Using r2SCAN in the unnamed code, we obtain the distance to the site's neighbours, density of states near the Fermi level, substitution energy and change in volume per atom of 9 point defects in crystals that contain platinum. The table below lists the results.

```
crystal     crystal structure                      defect  mean distance to neighbours (Å)  DOS within 0.4 eV of the Fermi level (states/eV per atom)  substitution energy (eV)  change in volume (%)
PtMo3                   Pm-3n  Au-doped, cell of 32 atoms                            2.805                                                        1.0                     1.121                 0.306
FePt3                  P4/mmm  Ag-doped, cell of 32 atoms                            2.769                                                        0.7                     0.843                 0.385
TiPt3                P6_3/mmc  Au-doped, cell of 32 atoms                            2.794                                                        0.5                     0.984                 0.463
LaGa2PtIr                Cmme  Sn-doped, cell of 30 atoms                            2.619                                                        0.5                     0.668                 1.433
In2Pt            antifluorite  Mn-doped, cell of 24 atoms                            2.798                                                        0.4                     2.199                 0.734
NiPt5SiGe3               Amm2  Sb-doped, cell of 30 atoms                            2.656                                                        0.4                     0.599                 1.806
Al4CuPt                  R-3m  Cd-doped, cell of 24 atoms                            2.634                                                        0.3                     1.264                 1.748
HfPt3                P6_3/mmc  Nb-doped, cell of 32 atoms                            2.816                                                        0.2                     2.204                -0.272
AlCuPt2                P4/mmm  Ag-doped, cell of 32 atoms                            2.758                                                        0.2                     0.908                 1.340
```

Where the distance to the site's neighbours is larger, the change in volume per atom is mostly smaller. Compared with Ag-doped FePt3, Mn-doped In2Pt has a larger distance to the site's neighbours, 2.798 Å against 2.769 Å, but a change in volume per atom that is larger, 0.734 % against 0.385 %. Likewise, Sb-doped NiPt5SiGe3 has a larger distance to the site's neighbours than Sn-doped LaGa2PtIr (2.656 Å versus 2.619 Å) and still has a change in volume per atom that is larger, with 1.806 % against 1.433 %.

Defect energies refer to neutral defects, with atoms exchanged with the pure elements.